# Crystals of space group P-4m2: shear modulus, longitudinal speed of sound, density and bulk modulus

The table lists the shear modulus, longitudinal speed of sound, density and bulk modulus of 17 crystals of space group P-4m2, calculated with PET-MAD-S 1.6 in UPET.

```
crystal      shear modulus (GPa)  longitudinal speed of sound (km/s)  density (g/cm³)  bulk modulus (GPa)
Al2SbP                      35.4                                 5.6            3.471               62.83
Li2Zn2SbP                   40.0                                 4.8            4.519               52.71
CuInS2                      23.6                                 4.6            4.747               70.92
InBAsP                      47.8                                 5.5            5.077               92.56
Al2In4Sb4PN                 25.7                                 4.2            5.238               57.51
ZnCdSe2                     21.4                                 3.9            5.439               54.02
Co2NCl                      32.0                                 5.4            5.598              117.61
MgHgSe2                     15.6                                 3.4            5.677               46.41
Ga2AsN                      55.6                                 5.6            5.744              107.39
AgInTe2                     12.3                                 3.1            5.837               41.22
SiSn2Pb                     19.6                                 3.4            6.028               44.41
HgCdSe2                     13.7                                 3.1            6.668               46.89
Li4AgAuSb2                  21.9                                 3.5            6.698               51.56
Hg4Te3Se                    10.9                                 2.7            7.702               39.86
NbV5Sn2                     47.5                                 5.3            7.783              152.29
HfSnC2                      54.5                                 5.1            8.327              143.82
ReW7                       126.6                                 4.7           19.102              251.25
```

No crystal in the table exceeds the shear modulus of ReW7, which is 126.6 GPa, and none falls below that of Hg4Te3Se, which is 10.9 GPa. Crystals with a higher shear modulus tend to have a higher bulk modulus. Li2Zn2SbP and CuInS2 run against this tendency. Although the shear modulus of Li2Zn2SbP is higher, 40.0 GPa as against 23.6 GPa, its bulk modulus (52.71 GPa) is lower than that of CuInS2 (70.92 GPa). Of the crystals in the table, 3 contain mercury. Their mean shear modulus is 13.4 GPa, against 40.3 GPa for the remaining crystals.